### Volume per atom, formation energy, minimum optical phonon frequency and maximum zone-centre phonon frequency without LO shift of crystals of space group Amm2

The table lists the volume per atom, formation energy, minimum optical phonon frequency and maximum zone-centre phonon frequency without LO shift of 12 crystals of space group Amm2, as calculated with PET-OMat-S in UPET 0.3.1.

```
crystal	volume per atom (Å³)	formation energy (eV/atom)	min. optical phonon at Γ (cm⁻¹)	max. phonon at Γ, no LO shift (cm⁻¹)
Na2Ta2P3Cl3	20.732	-0.600	-90	345
TiNb5Ru7W	15.856	-0.184	-70	256
CsB2C6	15.851	-0.090	-49	1337
ZrCoSi4	14.285	-0.326	-32	422
Ge3Pb4C	29.727	0.634	21	393
CuAg11Sn4	19.081	-0.005	35	142
NiPd5Si2Ge	14.270	-0.589	38	362
PdRuSi	14.170	-0.417	46	402
Co3Cu3Bi2	15.632	0.333	53	221
Co3Pt2Re3	13.655	-0.038	85	221
Fe2Co2NiPt	12.044	-0.072	123	254
V2SiGe3	14.377	-0.153	134	292
```

As a rule, crystals whose volume per atom is larger have a lower minimum optical phonon frequency. One departure is seen for Ge3Pb4C, whose volume per atom of 29.727 Å³ is larger than the 15.856 Å³ of TiNb5Ru7W, while its minimum optical phonon frequency of 21 cm⁻¹ is higher than the -70 cm⁻¹ of TiNb5Ru7W. A further exception is formed by V2SiGe3 and PdRuSi: V2SiGe3 has the larger volume per atom of the two (14.377 Å³ against 14.170 Å³), yet its minimum optical phonon frequency is higher than that of PdRuSi (134 cm⁻¹ against 46 cm⁻¹). A mean volume per atom of 13.904 Å³ is found for the 4 crystals that contain cobalt. The others average 18.008 Å³.

By convention, imaginary phonon frequencies are given as negative numbers in the table. A structure with such frequencies is not stable in the form considered.